# Computed longitudinal speeds of sound across a set of crystals that contain tin

This table reports the longitudinal speeds of sound of 8 crystals that contain tin, calculated with SevenNet-l3i5 using SevenNet 0.13.0. The mean atomic mass is not a calculated result but follows directly from the chemical formula.

| crystal | mean atomic mass (u) | longitudinal speed of sound (km/s) |
|---|---|---|
| SnPbTe2 (P4/mmm) | 145 | 3.1 |
| TiSn3Se4S4 (C2/m) | 71 | 3.4 |
| SrCaSn2Se6 (Fm-3m) | 84 | 3.7 |
| HfSnS4 (Pc) | 71 | 4.0 |
| Ga2Co3Sn2 (Cm) | 79 | 4.7 |
| Mn3Ni3Sn2 (Amm2) | 72 | 4.7 |
| SiSn3C4 (P-43m) | 54 | 6.2 |
| Si5SnC6 (Cm) | 28 | 9.4 |

Moving to entries with a higher mean atomic mass, one usually finds that the longitudinal speed of sound is lower. Compared with TiSn3Se4S4, Ga2Co3Sn2 has a higher mean atomic mass (79 u vs. 71 u) and still a higher longitudinal speed of sound (4.7 km/s vs. 3.4 km/s), contrary to the trend. Of all entries, SnPbTe2 has the lowest longitudinal speed of sound at 3.1 km/s, whereas Si5SnC6 reaches 9.4 km/s, the highest longitudinal speed of sound listed.